## Point defects in crystals that contain germanium: calculated density of states near the Fermi level and defect formation energy

For 8 point defects in crystals that contain germanium, we calculated the density of states near the Fermi level and defect formation energy with PBEsol, using GPAW. The results are given below.

| crystal | crystal structure | defect | DOS within 0.4 eV of the Fermi level (states/eV per atom) | defect formation energy (eV) |
|---|---|---|---|---|
| Si2GeC | P-4m2 | Si-on-C antisite, cell of 32 atoms | 0.18 | −0.438 |
| Ge5C | I-4m2 | Ge vacancy (site 2 of 3), cell of 29 atoms | 0.13 | 0.337 |
| Si2GeSnC2 | I-4m2 | Si vacancy, cell of 29 atoms | 0.15 | 0.436 |
| Si4Ge3C | Amm2 | Si vacancy (next to 2 C), cell of 31 atoms | 0.24 | 0.772 |
| W2Mo2Si5Ge3 | Pm | H interstitial, cell of 25 atoms | 0.18 | 1.075 |
| Ge5Sn | P2/m | Ge vacancy (site 1 of 5), cell of 23 atoms | 0.24 | 1.792 |
| Ge | I4_1/amd | Ge vacancy, +1% biaxial strain in the (001) plane, cell of 31 atoms | 0.23 | 2.585 |
| Ta2W2Si5Ge3 | Pm | Ta vacancy (next to 3 Ge and 7 Si), cell of 23 atoms | 0.32 | 3.473 |

A higher density of states near the Fermi level is, in most cases, accompanied by a higher defect formation energy. Compared with the Si vacancy in Si2GeSnC2, the Si-on-C antisite in Si2GeC has a higher density of states near the Fermi level (0.18 states/eV per atom against 0.15 states/eV per atom) but a lower defect formation energy (−0.438 eV against 0.436 eV), contrary to the trend. Crystals that contain carbon, 4 in number, have a mean defect formation energy of 0.277 eV, whereas the others have one of 2.231 eV. Energies are given for neutral defects, with the pure elements as the source and sink of exchanged atoms.